The table below lists the ionisation energy, electron affinity and minimum direct gap of 15 films with (11-20) faces that contain oxygen, all calculated with HSE06 in VASP. These calculations start from structures that had already been relaxed with r2SCAN.

| crystal | crystal structure | film | ionisation energy (eV) | electron affinity (eV) | minimum direct gap (eV) |
|---|---|---|---|---|---|
| KBrO3(11-20) | R3m | 8.9 Å | 7.6 | 1.8 | 5.86 |
| LiTaO3(11-20) | R3c | 5.2 Å | 7.4 | 1.9 | 5.44 |
| Al3GaO6(11-20) | R-3 | 7.3 Å | 8.9 | 4.0 | 4.98 |
| MgScGaO4(11-20) | R3m | 6.6 Å | 6.9 | 2.1 | 4.74 |
| MgO(11-20) | wurtzite | 9.9 Å | 6.7 | 2.1 | 4.65 |
| TiO2(11-20) | P6_222 | 9.5 Å | 8.3 | 3.7 | 4.52 |
| LaLuO3(11-20) | P3m1 | 5.6 Å | 4.9 | 1.3 | 3.97 |
| LiSbO3(11-20) | R-3 | 10.4 Å | 8.5 | 4.6 | 3.93 |
| NaSbO3(11-20) | R-3 | 10.7 Å | 8.3 | 4.4 | 3.82 |
| ScInO3(11-20) | P3m1 | 8.4 Å | 6.8 | 3.3 | 3.63 |
| MgZnO2(11-20) | R3m | 9.7 Å | 6.6 | 3.1 | 3.62 |
| LaCuO2(11-20) | R-3m | 9.6 Å | 4.5 | 1.2 | 3.35 |
| SrBi2O6(11-20) | P-31m | 5.6 Å | 8.2 | 5.8 | 2.42 |
| La2ZnNiO6(11-20) | R-3 | 11.0 Å | 7.1 | 5.3 | 1.93 |
| BaSrO2(11-20) | P-6m2 | 7.3 Å | 2.7 | 1.0 | 1.75 |

Crystals with a larger electron affinity mostly have a higher ionisation energy as well. Not every pair follows this. Although ScInO3(11-20) has a larger electron affinity than KBrO3(11-20) (3.3 eV against 1.8 eV), its ionisation energy is lower (6.8 eV against 7.6 eV). A mean ionisation energy of 5.5 eV is found for the 3 crystals that contain lanthanum, and one of 7.2 eV for the rest. Looking down the ionisation energy column, the largest value belongs to Al3GaO6(11-20) (8.9 eV) and the smallest to BaSrO2(11-20) (2.7 eV).